Computed minimum direct gap and effective electron mass for selected crystals that contain fluorine

For this exercise, the minimum direct gap and effective electron mass of 10 crystals that contain fluorine were calculated with LDA, using VASP, and collected in the table below. The calculations started from structures that had been relaxed with r2SCAN. The mean atomic mass needed no calculation of the kind described above, since it followed from the formula alone.

| crystal | structure | minimum direct gap (eV) | mean atomic mass (u) | electron mass (mₑ) |
|---|---|---|---|---|
| NaScF4 | P-6 | 5.97 | 23.99 | 8.073 |
| Li2PbF6 | P321 | 3.39 | 37.23 | 0.884 |
| RbAsF6 | R-3 | 5.52 | 34.30 | 0.822 |
| Li2GeF6 | P321 | 6.40 | 22.28 | 0.795 |
| CsRbPdBr5F | Imm2 | 0.70 | 82.59 | 0.646 |
| RbPF6 | R-3 | 7.26 | 28.80 | 0.566 |
| Cs2SnPbF6 | P4/mmm | 1.80 | 70.57 | 0.375 |
| BaYSe2F | P4/mmm | 1.65 | 80.64 | 0.316 |
| Ba2CdSe2F2 | P-4m2 | 1.68 | 83.29 | 0.272 |
| Sr2CdSe2F2 | P-4m2 | 1.68 | 69.08 | 0.239 |

Reading down the column, we found the largest minimum direct gap for RbPF6 (7.26 eV) and the smallest minimum direct gap for CsRbPdBr5F (0.70 eV). As a rule, though not without exceptions, the crystals with the higher mean atomic mass were those with the smaller minimum direct gap. One exception was Ba2CdSe2F2. Its mean atomic mass of 83.29 u was higher than the 80.64 u of BaYSe2F, but its minimum direct gap of 1.68 eV was larger than the 1.65 eV of BaYSe2F.